**Calculated density and onset of strong absorption for crystals of space group P4mm**

For 6 crystals of space group P4mm, HSE06 calculations in VASP yield the density and onset of strong absorption shown in the table.

```
crystal  density (g/cm³)  onset of absorption above 10 per μm (eV)
NaNbO3               4.4                                      4.19
TiSnO3               5.3                                      3.66
PbTiO3               7.5                                      4.72
AgNbO3               6.6                                      4.19
LiNbO3               3.9                                      5.31
BaTiO3               6.0                                      4.40
```

The density ranges from 3.9 g/cm³ for LiNbO3 up to 7.5 g/cm³ for PbTiO3. Across the table, the onset of strong absorption and the density vary without a clear connection. For the 3 crystals that contain niobium, the density averages 5.0 g/cm³. The rest average 6.3 g/cm³.